**A table of ionisation energy, mean nearest-neighbour distance, surface energy and minimum direct gap for films that contain antimony**

Below are the ionisation energy, mean nearest-neighbour distance, surface energy and minimum direct gap of 9 films that contain antimony. None of these numbers comes from experiment. They were all calculated in VASP at the PBEsol level.

```
crystal             crystal structure    film  ionisation energy (eV)  mean nearest-neighbour distance (Å)  surface energy (J/m²)  minimum direct gap (eV)
BiSbSe3(100)                     Pnma  11.6 Å                   5.233                               2.7106                   0.13                     0.98
CsSbO2(001)                      C2/c   4.7 Å                   4.402                               2.1671                   0.26                     2.59
Ca2SbBr(11-20)                  P-6m2   7.9 Å                   3.870                               2.9810                   0.32                     1.33
AlInSbP(11-20)                    R3m   8.4 Å                   4.968                               2.5008                   0.39                     1.01
Ga2InSb3(11-20)                  P3m1   8.8 Å                   4.566                               2.6707                   0.46                     0.89
Al3Ga2Sb4As(11-20)                R3m   4.3 Å                   5.106                               2.5547                   0.51                     1.40
Al3SbPN(010)                       Cm   3.6 Å                   5.592                               2.0326                   0.54                     1.96
Ga3Sb2As(11-20)                  P3m1   8.5 Å                   4.665                               2.5398                   0.54                     0.90
LaSb(110)                   rock salt   4.6 Å                   3.949                               3.0650                   0.91                     0.79
```

For LaSb(110) the mean nearest-neighbour distance is 3.0650 Å. No crystal in the table goes above that. For Al3SbPN(010) it is 2.0326 Å, and none goes below. Now compare mean nearest-neighbour distance and minimum direct gap. Crystals with a larger mean nearest-neighbour distance mostly have a smaller minimum direct gap. This is a tendency, not a strict rule. The trend does not hold for every pair. Compare Ca2SbBr(11-20) with Ga3Sb2As(11-20). The mean nearest-neighbour distance of Ca2SbBr(11-20) is 2.9810 Å, that of Ga3Sb2As(11-20) is 2.5398 Å. But the minimum direct gap of Ca2SbBr(11-20) is larger, at 1.33 eV against 0.90 eV.